This table gives calculated values of the elastic constant C13, band gap and Debye temperature for 17 crystals that contain aluminium. All calculations were carried out with LDA in Quantum ESPRESSO.

```
crystal,structure,C13 (GPa),band gap (eV),elastic Debye temperature (K)
Al2PN,P-4m2,105.84,0.000,641
Al3AsP2,I-4m2,64.57,1.326,476
ScAlO3,R3c,108.04,4.760,794
Al4Sb3As,P3m1,30.58,0.284,301
AlB2SbP2,P3m1,49.07,0.221,577
Al3GaIn2N6,P3m1,94.70,1.823,738
Al3As2P,I-4m2,60.69,1.302,427
Al2PN,R-3m,109.93,0.000,596
Y2Al3GaN6,P3m1,100.71,0.522,689
AlB3As2P2,R3m,49.40,0.153,670
ZnAlGaSe4,I-4,37.47,1.855,277
Al4AsP3,R3m,46.25,1.169,491
Sc2Al3GaN6,P3m1,96.62,0.950,920
AlGa2SbP2,P3m1,38.51,0.000,363
TiAlN2,P4/mmm,163.02,0.000,1034
AlGaHgS4,I-4,38.16,1.744,271
Al2AsP,R-3m,74.64,0.000,459
```

- The Debye temperature ranges from 271 K for AlGaHgS4 to 1034 K for TiAlN2.
- As the elastic constant C13 becomes higher, the Debye temperature mostly becomes higher too, with some exceptions.
- Al2PN (R-3m) and Al3GaIn2N6 go against this tendency. The elastic constant C13 is higher for Al2PN (R-3m) (109.93 GPa) than for Al3GaIn2N6 (94.70 GPa), whereas the Debye temperature of Al2PN (R-3m), 596 K, is lower than that of Al3GaIn2N6, 738 K.
- The mean Debye temperature is 770 K among the 6 crystals that contain nitrogen and 464 K among the remainder.